A table of point defects in crystals that contain lutetium with their outward shift of the neighbours and defect formation energy

Below are the outward shift of the neighbours and defect formation energy of 16 point defects in crystals that contain lutetium. We calculated them with r2SCAN, using the unnamed code.

```
crystal    crystal structure                                                   defect  mean outward shift of neighbours (Å)  defect formation energy (eV)
LuScTa2O8                 C2               Ta vacancy (site 1 of 2), cell of 23 atoms                                  0.18                        17.520
LuAsO4              I4_1/amd                             Lu vacancy, cell of 47 atoms                                  0.09                        17.378
LuVO4               I4_1/amd                             Lu vacancy, cell of 35 atoms                                  0.08                        16.651
LuScSi2O7                 C2                             Si vacancy, cell of 32 atoms                                  0.20                        15.694
LuGaIn2O6                 R3                             Ga vacancy, cell of 39 atoms                                  0.24                        10.460
Lu3GaO6                  R-3               Ga vacancy (site 2 of 2), cell of 39 atoms                                  0.17                         9.891
Lu2O3                   Ia-3                              O vacancy, cell of 39 atoms                                  0.03                         6.993
LaLuY2O6                P3m1  O vacancy (next to 3 La, 6 O and 3 Y), cell of 29 atoms                                  0.02                         6.768
LuPd3             Cu3Au type                             Lu vacancy, cell of 31 atoms                                 -0.04                         5.616
NaLuSeS               I4_1md                      Na-on-Lu antisite, cell of 32 atoms                                  0.11                         5.575
Lu2AlGaB8               Amm2                             Lu vacancy, cell of 23 atoms                                 -0.02                         3.958
LuTiSi                P4/nmm                             Ti vacancy, cell of 23 atoms                                 -0.03                         2.690
LuCu5                  F-43m                      Cu-on-Lu antisite, cell of 24 atoms                                 -0.08                         2.643
ThLuAl6                P-6m2              Al vacancy (12-fold site), cell of 23 atoms                                  0.00                         1.722
SrLu2O4                 Cmcm                      Lu-on-Sr antisite, cell of 28 atoms                                 -0.19                         0.797
LuYB4C4                 P4/m                       Y-on-Lu antisite, cell of 40 atoms                                  0.02                        -0.302
```

Compare the defect formation energy with the outward shift of the neighbours. In most cases the crystal whose defect formation energy is higher also has the larger outward shift of the neighbours. The Lu vacancy in LuPd3 is an exception. Its defect formation energy is higher than that of the Y-on-Lu antisite in LuYB4C4 (5.616 eV against -0.302 eV). Yet its outward shift of the neighbours is smaller: -0.04 Å against 0.02 Å.